### Volume per atom and band gap of crystals that contain antimony

Below are the volume per atom and band gap of 10 crystals that contain antimony. They were calculated with r2SCAN+D4. The program was the unnamed code.

\begin{tabular}{lrrr}
\hline
crystal & structure & volume per atom (Å³) & band gap (eV) \\
\hline
BiSbP2O8 & Pm & 13.4 & 4.4 \\
BiSbAs2O8 & Pm & 14.6 & 3.9 \\
BiSbSe3 & Pnma & 28.3 & 1.1 \\
Sb2TeSeS & R3m & 28.1 & 0.9 \\
Al4SbAs2P & R3m & 23.6 & 0.7 \\
Bi3SbTe3Se3 & R3m & 31.6 & 0.5 \\
Al5Ga3Sb4As4 & Cm & 26.2 & 0.4 \\
Sb2Se3 & R-3m & 27.3 & 0.2 \\
Bi5Sb3 & R3m & 34.2 & 0.0 \\
Sb4Te3S3 & C2/m & 29.5 & 0.0 \\
\hline
\end{tabular}

Consider the 5 crystals that contain bismuth. Their band gap has a mean of 2.0 eV. The other crystals have a mean band gap of 0.4 eV. The table shows a tendency. The band gap mostly falls as the volume per atom grows. BiSbSe3 and Al5Ga3Sb4As4 form an exception. BiSbSe3 has the larger volume per atom of the two, with 28.3 Å³ against 26.2 Å³. Its band gap, however, is larger, with 1.1 eV against 0.4 eV. Bi3SbTe3Se3 and Sb2Se3 form another exception. Bi3SbTe3Se3 has the larger volume per atom, at 31.6 Å³ against 27.3 Å³. Yet its band gap is larger, at 0.5 eV against 0.2 eV.